Calculated maximum gap near the Fermi level, distance to the site's neighbours and change in volume per atom for 8 point defects in crystals that contain nitrogen follow. Method: PBEsol, program: unnamed code.

```
crystal     crystal structure                      defect  max. gap near the Fermi level (eV)  mean distance to neighbours (Å)  change in volume (%)
Ca4GeN4                P2_1/c  Al-doped, cell of 36 atoms                                1.36                             1.92                -0.060
Mg2SiGeN4                P2_1  Al-doped, cell of 32 atoms                                3.05                             1.93                 0.241
LiGe2N3                Cmc2_1   C-doped, cell of 36 atoms                                1.51                             1.88                 0.912
HfNF             half-Heusler   Y-doped, cell of 48 atoms                                3.75                             2.31                 1.224
Si2Ge3SnN8                 Pm   C-doped, cell of 28 atoms                                1.53                             1.89                 1.275
Mg3N2                P6_3/mmc   P-doped, cell of 70 atoms                                1.33                             2.48                 1.925
GaAl3N4                    Pm  Cd-doped, cell of 32 atoms                                2.88                             2.17                 2.707
Ge2N2O                 Cmc2_1                     12.5% P                                2.42                             2.26                 3.163
```

Y-doped HfNF has the largest maximum gap near the Fermi level, 3.75 eV. P-doped Mg3N2 has the smallest, 1.33 eV. No clear link between maximum gap near the Fermi level and distance to the site's neighbours appears in these data.